A table of maximum atomic spin moment, elastic constant C12, degree of spin polarisation near the Fermi level and formation energy for crystals that contain manganese

This table covers 8 crystals that contain manganese. The maximum atomic spin moment, elastic constant C12, degree of spin polarisation near the Fermi level and formation energy shown for each were computed with r2SCAN, and the runs were done in VASP.

| crystal | structure | max. spin moment of an atom (μB) | C12 (GPa) | degree of spin polarisation (%) | formation energy (eV/atom) |
|---|---|---|---|---|---|
| Mn3Pb | Cu3Au type | 3.9 | 51.3 | 70.1 | 0.1717 |
| MnAg2Sn | Heusler | 4.2 | 90.9 | 22.9 | 0.0773 |
| MnAg3 | Cu3Au type | 4.3 | 90.2 | 30.8 | 0.0611 |
| Mn3Si | Cu3Au type | 2.9 | 24.2 | 11.4 | −0.1541 |
| MnAl2 | P4/mmm | 2.2 | −11.4 | 25.6 | −0.1596 |
| MnGa2 | P4/mmm | 2.5 | −7.9 | 13.0 | −0.1621 |
| MnCoRhGe | F-43m | 3.6 | 161.5 | 71.4 | −0.4439 |
| MnPd2Sn | Heusler | 4.2 | 135.1 | 9.3 | −0.5382 |

Of all the crystals listed, MnCoRhGe has the highest elastic constant C12 (161.5 GPa) and MnAl2 the lowest (−11.4 GPa). Crystals with a higher elastic constant C12 mostly have a larger maximum atomic spin moment as well, though the trend is not strict. One exception is MnCoRhGe, with an elastic constant C12 of 161.5 GPa and a maximum atomic spin moment of 3.6 μB, compared with MnAg3, with an elastic constant C12 of 90.2 GPa and a maximum atomic spin moment of 4.3 μB. Its elastic constant C12 is higher, but its maximum atomic spin moment is smaller.